The formation energy, volume per atom and density of crystals that contain oxygen

We collect here the formation energy, volume per atom and density of 9 crystals that contain oxygen. SevenNet-l3i5 calculations in SevenNet provide every value.

| crystal | formation energy (eV/atom) | volume per atom (Å³) | density (g/cm³) |
|---|---|---|---|
| Hf2TiO6 (P-3m1) | -3.2203 | 10.4 | 8.874 |
| ZrHf2GeO8 (Amm2) | -2.8818 | 11.3 | 7.910 |
| BaZrAl2O6 (I-42m) | -2.8563 | 11.0 | 5.693 |
| ZrGeO4 (I4_1/a) | -2.5000 | 10.8 | 5.814 |
| Zn3Al2GaIn3O12 (Cm) | -1.9068 | 11.8 | 5.734 |
| TiSn2O6 (C222) | -1.8550 | 22.6 | 3.114 |
| AlHgO2 (R-3m) | -1.7758 | 11.9 | 9.085 |
| TaPb2BiO6 (Pmm2) | -1.7022 | 17.5 | 8.519 |
| MgCd4O5 (P6_3mc) | -1.3014 | 16.2 | 5.691 |

The table shows a tendency for the volume per atom to increase along with the formation energy. Compare ZrGeO4 with ZrHf2GeO8: the formation energy of ZrGeO4, -2.5000 eV/atom, exceeds that of ZrHf2GeO8, -2.8818 eV/atom, yet the volume per atom of ZrGeO4, 10.8 Å³, is smaller than the 11.3 Å³ of ZrHf2GeO8.

We also find the reverse behaviour for MgCd4O5 and TiSn2O6: the formation energy of MgCd4O5 (-1.3014 eV/atom) is higher than that of TiSn2O6 (-1.8550 eV/atom), but the volume per atom of MgCd4O5 (16.2 Å³) is smaller than that of TiSn2O6 (22.6 Å³). Averaged over the 3 crystals that contain zirconium, the volume per atom comes to 11.0 Å³, compared with 15.1 Å³ for the rest. The calculations say nothing about whether each of these crystals can be made, and some remain purely on paper.